# Calculated density of states near the Fermi level and work function for films with (001) faces

The density of states near the Fermi level and work function of 8 films with (001) faces were computed in VASP at the optB86b-vdW level and are listed here. Structures come from a prior relaxation with PBEsol.

\begin{tabular}{lrrrr}
\hline
crystal & crystal structure & film & DOS within 0.2 eV of the Fermi level (states/eV per atom) & work function (eV) \\
\hline
LuBi(001) & rock salt & 15.3 Å & 0.2 & 4.163 \\
Ir(001) & fcc & 11.5 Å & 0.9 & 5.779 \\
Re2Si(001) & I4/mmm & 9.5 Å & 1.0 & 4.889 \\
WMo2(001) & Fmmm & 20.0 Å & 0.7 & 4.722 \\
YSe(001) & rock salt & 11.4 Å & 0.5 & 3.004 \\
Ta3Si2Ge4(001) & C2 & 13.4 Å & 0.6 & 4.474 \\
Ru2Si(001) & Pnma & 14.8 Å & 0.8 & 4.822 \\
Ti2N(001) & I4\_1/amd & 11.0 Å & 0.6 & 3.726 \\
\hline
\end{tabular}

The density of states near the Fermi level and the work function mostly rise together across the table. Re2Si(001) and Ir(001) run against this tendency: Re2Si(001) has the higher density of states near the Fermi level (1.0 states/eV per atom against 0.9 states/eV per atom), yet its work function is smaller, 4.889 eV against 5.779 eV. Split by whether they contain silicon, the crystals differ in mean density of states near the Fermi level: 0.8 states/eV per atom for those 3, 0.6 states/eV per atom for the others. Re2Si(001) has the highest density of states near the Fermi level, 1.0 states/eV per atom, while LuBi(001) has the lowest, 0.2 states/eV per atom.